Below are calculated values for 8 crystals of space group P3m1. The table gives the mean nearest-neighbour distance, maximum zone-centre phonon frequency without LO shift and minimum direct gap, computed with PBE in Quantum ESPRESSO.

| crystal | mean nearest-neighbour distance (Å) | max. phonon at Γ, no LO shift (cm⁻¹) | minimum direct gap (eV) |
|---|---|---|---|
| Al2SbP | 2.47 | 402.05 | 0.211 |
| Zn2Cd2SeS3 | 2.46 | 310.58 | 1.067 |
| Al3AsP2 | 2.40 | 426.93 | 2.299 |
| LiAuCl2 | 2.38 | 330.02 | 1.247 |
| LiCuCl2 | 2.35 | 327.36 | 1.427 |
| LiYSO | 2.19 | 481.42 | 2.636 |
| LiYSeO | 2.18 | 476.11 | 1.852 |
| Y3GaN4 | 2.16 | 597.53 | 1.286 |

- The largest mean nearest-neighbour distance belongs to Al2SbP, at 2.47 Å. The smallest belongs to Y3GaN4, at 2.16 Å.
- The maximum zone-centre phonon frequency without LO shift and the mean nearest-neighbour distance tend to move in opposite directions. A higher maximum zone-centre phonon frequency without LO shift usually comes with a smaller mean nearest-neighbour distance.
- An exception to the trend: Al2SbP has a higher maximum zone-centre phonon frequency without LO shift than LiCuCl2 (402.05 cm⁻¹ against 327.36 cm⁻¹), but a larger mean nearest-neighbour distance (2.47 Å against 2.35 Å).